Calculated values, SevenNet-l3i5 in SevenNet 0.13.0: transverse speed of sound and maximum zone-centre phonon frequency without LO shift for 12 crystals of two elements, one row per crystal.

| crystal | transverse speed of sound (km/s) | max. phonon at Γ, no LO shift (cm⁻¹) |
|---|---|---|
| Ta3Nb (Cmmm) | 1.08 | 174 |
| Cd7Pd3 (Im-3m) | 1.10 | 188 |
| Ge7Sn3 (Imm2) | 1.85 | 224 |
| CuIr (R-3m) | 2.19 | 235 |
| CuRu3 (R-3m) | 2.68 | 256 |
| Ni3Pd (P6_3/mmc) | 2.25 | 261 |
| Fe2Ni5 (C2/m) | 2.78 | 267 |
| AlPt2 (P6_3/mmc) | 1.33 | 327 |
| Ta3S4 (P6_3/m) | 2.43 | 371 |
| InN (zinc blende) | 2.65 | 430 |
| Li11Co2 (I-43m) | 3.08 | 441 |
| BN (wurtzite) | 8.97 | 1203 |

The maximum zone-centre phonon frequency without LO shift and the transverse speed of sound tend to rise together in this table, although a few rows break the pattern. I note AlPt2 as an exception. Against CuRu3, it has the higher maximum zone-centre phonon frequency without LO shift (327 cm⁻¹ against 256 cm⁻¹), while its transverse speed of sound is lower (1.33 km/s against 2.68 km/s). The same kind of break shows up for Ta3S4 and Fe2Ni5. With 371 cm⁻¹, Ta3S4 has a higher maximum zone-centre phonon frequency without LO shift than Fe2Ni5 with 267 cm⁻¹, but Ta3S4 ends up with the lower transverse speed of sound, 2.43 km/s versus 2.78 km/s.